Crystals of three elements and their calculated volume per atom, density, minimum direct gap and formation energy

Listed below are the volume per atom, density, minimum direct gap and formation energy of 8 crystals of three elements. The numbers come from calculations with PBE as the method and SIESTA 5.4.2 as the code.

| crystal | structure | volume per atom (Å³) | density (g/cm³) | minimum direct gap (eV) | formation energy (eV/atom) |
|---|---|---|---|---|---|
| Hf3TiO8 | P-4m2 | 11.085 | 8.9 | 2.3 | -3.3626 |
| La3ReO8 | Cmcm | 14.396 | 7.0 | 1.9 | -2.8808 |
| Sc3GaN4 | Pmmm | 11.196 | 4.8 | 0.5 | -1.6132 |
| In2PCl | Pmn2_1 | 26.591 | 4.6 | 0.5 | -0.4612 |
| Si4Ge5Sn | Imm2 | 23.948 | 4.1 | 0.2 | 0.0593 |
| SiGe6O8 | P6_3mc | 16.942 | 3.9 | 2.7 | -1.4590 |
| Ca4Sb2O | I4/mmm | 25.931 | 3.8 | 1.3 | -1.7084 |
| Mg6SiO8 | P6_3mc | 14.280 | 2.3 | 0.4 | -2.1951 |

Crystals with a higher formation energy tend to have a larger volume per atom as well. The formation energy of Sc3GaN4 is higher than that of La3ReO8, -1.6132 eV/atom compared with -2.8808 eV/atom, and still its volume per atom is smaller: 11.196 Å³ for Sc3GaN4, 14.396 Å³ for La3ReO8. Averaged over the 5 crystals that contain oxygen, the formation energy is -2.3212 eV/atom, and over the remaining ones it is -0.6717 eV/atom.